## Crystals of space group P4/mmm that contain oxygen: elastic constant C44, minimum optical phonon frequency, density and longitudinal speed of sound

All elastic constant C44, minimum optical phonon frequency, density and longitudinal speed of sound values in the following table come from MACE-MPA-0 calculations in MACE. The table covers 11 crystals of space group P4/mmm that contain oxygen.

| crystal | C44 (GPa) | min. optical phonon at Γ (cm⁻¹) | density (g/cm³) | longitudinal speed of sound (km/s) |
|---|---|---|---|---|
| BaZr2PbO6 | 64.0 | -98.9 | 6.8 | 6.16 |
| LaScAl2O6 | 97.9 | -257.7 | 5.3 | 7.95 |
| KRu2BiO6 | 57.6 | -113.3 | 7.2 | 5.74 |
| Sr2TiIrO6 | 67.2 | -82.0 | 6.8 | 6.32 |
| ZrAl2PbO6 | 125.1 | -226.0 | 7.1 | 6.73 |
| Ba2ZrHfO6 | 82.8 | 80.1 | 7.0 | 6.26 |
| Ba2LaVCu2O8 | 43.0 | -338.0 | 6.3 | 5.28 |
| CaRu2PbO6 | 50.0 | -111.5 | 7.2 | 5.65 |
| Ba2TaRuO6 | 79.1 | 87.1 | 7.7 | 5.70 |
| Sr2TaInO6 | 54.0 | -114.9 | 6.6 | 6.09 |
| Ba2TaInO6 | 72.3 | -130.9 | 7.4 | 5.71 |

As a rule, where the elastic constant C44 is higher, the longitudinal speed of sound is higher too. Among the exceptions I count Ba2TaRuO6 and BaZr2PbO6. Here the crystal with the higher elastic constant C44, Ba2TaRuO6 (79.1 GPa against 64.0 GPa), has the lower longitudinal speed of sound (5.70 km/s against 6.16 km/s).

A word on reading the phonon frequencies below: any negative value is really an imaginary frequency shown with a minus sign. Such a frequency means that the structure is not stable in this form. Keep in mind that these calculations say nothing about whether each crystal can actually be made. Some are known only on paper.